Crystals that contain tellurium: calculated formation energy and net spin moment per atom

For 15 crystals that contain tellurium, formation energy and net spin moment per atom were computed using PBEsol in Quantum ESPRESSO 7.5, and the results are collected below. The mean atomic mass is not a calculated result. It follows directly from the formula.

| crystal | structure | mean atomic mass (u) | formation energy (eV/atom) | net moment per atom (μB) |
|---|---|---|---|---|
| MnHgTe2 | Cm | 128 | −0.0258 | 0.00 |
| VPtTe4 | P2/m | 126 | −0.2528 | 0.26 |
| TaVTe4 | P2/m | 124 | −0.3063 | 0.22 |
| MnCdTe2 | Cm | 106 | −0.1514 | 0.00 |
| MnCdTe2 | R3m | 106 | −0.1265 | 1.25 |
| Mn2ZnCdTe4 | Cm | 100 | −0.1292 | 1.25 |
| NbCr2AlTe6 | R3 | 99 | −0.2333 | 0.43 |
| MnZnTe2 | R3m | 94 | −0.1306 | 1.24 |
| CdFeTeSe | R3m | 94 | −0.0191 | 0.97 |
| MnCdTeSe | Cm | 93 | −0.2459 | 1.25 |
| MnCdTeSe | R3m | 93 | −0.2406 | 1.25 |
| CrCuTe2 | P4/mmm | 93 | 0.0892 | 0.90 |
| LiTi2Te4 | spinel | 88 | −0.7013 | 0.13 |
| MgMn3Te4 | P-4m2 | 87 | −0.1763 | 0.00 |
| CdFeTeO | Pmmm | 78 | 0.0964 | 0.00 |

The 3 crystals that contain selenium have a mean net spin moment per atom of 1.16 μB. The others average 0.47 μB. Plotted against each other, formation energy and net spin moment per atom show no clear pattern for these crystals.